Calculations with HSE06@PBE in GPAW gave the band gaps shown below for 13 crystals of space group Cmcm. The crystal structures were relaxed beforehand with a different method, PBE. The mean atomic mass is not a calculated result. It follows from the chemical formula.

```
crystal,band gap (eV),mean atomic mass (u)
CsYCdTe3,2.36,120
CsYCdTe2Se,2.34,111
Cs2PdAs2,1.53,104
Ag2S,1.53,83
K2PdAs2,1.55,67
MgHf2O5,6.44,58
La3NbO7,4.78,57
TaNbO5,3.15,51
LiTaO3,5.53,47
ZnGe2O5,2.95,36
LiNbO3,5.29,30
AlF3,9.82,21
Al2SiO5,7.26,20
```

Sorting by band gap shows a tendency: a larger band gap is usually paired with a lower mean atomic mass. One exception is MgHf2O5 against ZnGe2O5: MgHf2O5 has the larger band gap (6.44 eV against 2.95 eV), yet its mean atomic mass is higher (58 u against 36 u). Averaged over the 3 crystals that contain caesium, the band gap is 2.08 eV. Over the remaining crystals it is 4.83 eV.